Worked example: Young's modulus, minimum optical phonon frequency and formation energy of crystals of space group Pm

Using MACE with MACE-MPA-0, Young's modulus, minimum optical phonon frequency and formation energy were computed for 15 crystals of space group Pm, and these values make up the table below.

\begin{tabular}{lrrr}
\hline
crystal & Young's modulus (GPa) & min. optical phonon at Γ (cm⁻¹) & formation energy (eV/atom) \\
\hline
Ga7SbAs8 & 54.6 & 37.6 & -0.257 \\
Ge6SnPb & 61.0 & 38.8 & 0.109 \\
V3Mn3Sn2 & 127.9 & 68.3 & -0.017 \\
VCo3Ni2SiGe2 & 139.5 & 47.0 & -0.262 \\
CoPtSi & 167.0 & 55.0 & -0.485 \\
TiPt7Si8 & 170.4 & 38.1 & -0.668 \\
Zr4PtSi3 & 184.0 & 92.5 & -0.949 \\
Co3Ni3Pd2 & 210.3 & 78.8 & 0.082 \\
Nb3MoSi4 & 212.2 & 83.2 & -0.476 \\
Ti4CoNi3Si4 & 216.7 & 118.0 & -0.849 \\
Zr2Ti2Si3Ge & 221.3 & 118.0 & -0.798 \\
Si5SnC6 & 321.8 & 131.2 & -0.042 \\
MnFe2NiB4 & 332.6 & 143.9 & -0.357 \\
TaW5Mo2 & 355.3 & 88.4 & -0.053 \\
MnCrB7C & 466.6 & 178.3 & -0.183 \\
\hline
\end{tabular}

Reading down the column, Ge6SnPb has the highest formation energy, 0.109 eV/atom, and Zr4PtSi3 the lowest, -0.949 eV/atom. No clear connection between formation energy and minimum optical phonon frequency can be read from these values. Splitting the table helps. For the 3 crystals that contain titanium, the mean formation energy is -0.772 eV/atom, and for the remaining ones it is -0.241 eV/atom. As for making these crystals, the calculations leave the question open. Some of them exist only on paper.